**Films that contain gold compared by surface energy and work function**

The table lists the surface energy and work function of 8 films that contain gold. All values were calculated with PBE in the unnamed code.

| crystal | crystal structure | film | surface energy (J/m²) | work function (eV) |
|---|---|---|---|---|
| Na2Au(100) | I4/mcm | 14.8 Å | 0.35 | 2.5 |
| Au2PbP2(110) | Cmcm | 12.7 Å | 0.35 | 4.5 |
| Au9HgSn2(100) | C2 | 8.7 Å | 0.42 | 4.5 |
| In2Au(110) | antifluorite | 4.7 Å | 0.51 | 4.1 |
| CuAu5Sn6(10-10) | P-3m1 | 7.6 Å | 0.58 | 4.2 |
| CuAu6(11-20) | R-3m | 5.8 Å | 0.94 | 4.9 |
| LuZrAu4(100) | C2/m | 4.4 Å | 1.16 | 4.7 |
| ScAuSn(110) | half-Heusler | 20.7 Å | 1.27 | 4.0 |

The work function ranges from 2.5 eV for Na2Au(100) to 4.9 eV for CuAu6(11-20). No clear link between work function and surface energy appears here.